The data cover 15 point defects in crystals that contain bismuth. For each one the table gives the change in volume per atom, substitution energy and distance to the site's neighbours. We calculated them with PET-OMat-S, using UPET 0.3.1.

| crystal | crystal structure | defect | change in volume (%) | substitution energy (eV) | mean distance to neighbours (Å) |
|---|---|---|---|---|---|
| AlIn3BiAs3 | Amm2 | Se-doped, cell of 32 atoms | −1.6 | −1.674 | 2.726 |
| LiBi | P4/mmm | Sn-doped, cell of 32 atoms | −0.9 | 0.062 | 3.222 |
| NaBiTe2 | R-3m | Sn-doped, cell of 28 atoms | −0.9 | 0.203 | 3.184 |
| PtBi | NiAs type | Sb-doped, cell of 32 atoms | −0.6 | −0.296 | 2.801 |
| AlInBiAs | R3m | Si-doped, cell of 28 atoms | −0.5 | 1.191 | 2.576 |
| Sc2BiP | P6_3/mmc | Sn-doped, cell of 32 atoms | −0.4 | 0.022 | 3.081 |
| Y2NiPtBi2 | R3m | Co-doped, cell of 24 atoms | −0.3 | 0.684 | 2.809 |
| InNi3Bi | P-6m2 | Cd-doped, cell of 30 atoms | 0.1 | 0.599 | 2.784 |
| Ga2BiSb | I-42d | Te-doped, cell of 32 atoms | 0.4 | −0.508 | 2.830 |
| ScBiO3 | R3c | Zr-doped, cell of 30 atoms | 0.7 | 0.394 | 2.130 |
| CaMg2Bi2 | P-3m1 | In-doped, cell of 30 atoms | 0.8 | 0.942 | 3.045 |
| AlBi3O6 | R3 | Ge-doped, cell of 30 atoms | 1.1 | 0.968 | 2.428 |
| BaMg2Bi2 | P-3m1 | Cs-doped, cell of 30 atoms | 1.4 | 1.586 | 3.720 |
| Sr4Sn2BiSbP4 | I4mm | Ba-doped, cell of 24 atoms | 1.5 | 0.062 | 3.262 |
| Bi2SeO2 | I4/mmm | Ta-doped, cell of 25 atoms | 4.9 | −2.080 | 1.950 |

The largest distance to the site's neighbours belongs to Cs-doped BaMg2Bi2 (3.720 Å). The smallest distance to the site's neighbours belongs to Ta-doped Bi2SeO2 (1.950 Å). In this table, the substitution energy says little about the distance to the site's neighbours. The 3 crystals that contain oxygen have a mean distance to the site's neighbours of 2.169 Å. The others have a mean of 3.003 Å.

Only neutral defects are included. The energies assume exchange of atoms with the pure elements.